## Crystals of three elements and their elastic constant C13 and elastic constant C44

For 17 crystals of three elements, the elastic constant C13 and elastic constant C44 were calculated with PBEsol, using the unnamed code. The results are given in the following table. The column for the mean atomic mass was determined by the formula of each compound, not by the calculations.

\begin{tabular}{lrrr}
\hline
crystal & C13 (GPa) & mean atomic mass (u) & C44 (GPa) \\
\hline
MgGeN2 (I-42d) & 136 & 31 & 134.5 \\
ScNbS4 (I-4) & 11 & 44 & 7.2 \\
SrMgSi (P-6m2) & 22 & 47 & 21.5 \\
TiWO4 (I-4m2) & 46 & 49 & 60.4 \\
AlInP2 (P-4m2) & 60 & 51 & 49.6 \\
MnFeNi (P3m1) & 129 & 56 & 118.7 \\
Nb2V3Mo (R-3m) & 169 & 72 & 66.2 \\
LaPd2Si3 (P6/mmm) & 92 & 73 & 41.0 \\
Ti4NbRu5 (P4/m) & 141 & 79 & 94.1 \\
Al3AuRu2 (P4/mmm) & 116 & 80 & 90.3 \\
BaTaS3 (P6\_3/mmc) & 24 & 83 & 2.4 \\
ZrHf3N4 (P4/mmm) & 116 & 85 & 122.5 \\
CuAg2Rh (P4/mmm) & 139 & 96 & 75.1 \\
In3Sb2P (P3m1) & 29 & 103 & 20.0 \\
TiAlW2 (P4/mmm) & 123 & 111 & 79.0 \\
Ir3Sn2S2 (R-3m) & 76 & 125 & 57.4 \\
Ta5RuW4 (P4/mmm) & 185 & 174 & 86.7 \\
\hline
\end{tabular}

The elastic constant C44 ranged from 2.4 GPa for BaTaS3 to 134.5 GPa for MgGeN2. On the whole, the elastic constant C13 increased with the elastic constant C44, so that crystals with a higher elastic constant C44 mostly had a higher elastic constant C13.

This did not hold for ZrHf3N4 and Nb2V3Mo. The elastic constant C44 of ZrHf3N4, 122.5 GPa, exceeded that of Nb2V3Mo, 66.2 GPa, but the elastic constant C13 of ZrHf3N4 was lower, at 116 GPa against 169 GPa. MgGeN2 and Ta5RuW4 also departed from the tendency: the elastic constant C44 of MgGeN2 was higher (134.5 GPa compared with 86.7 GPa), but its elastic constant C13 (136 GPa) was lower than the elastic constant C13 of Ta5RuW4 (185 GPa). For the rest of the table the mean elastic constant C44 was 75.7 GPa, whereas for the 3 crystals that contain sulfur it was 22.3 GPa.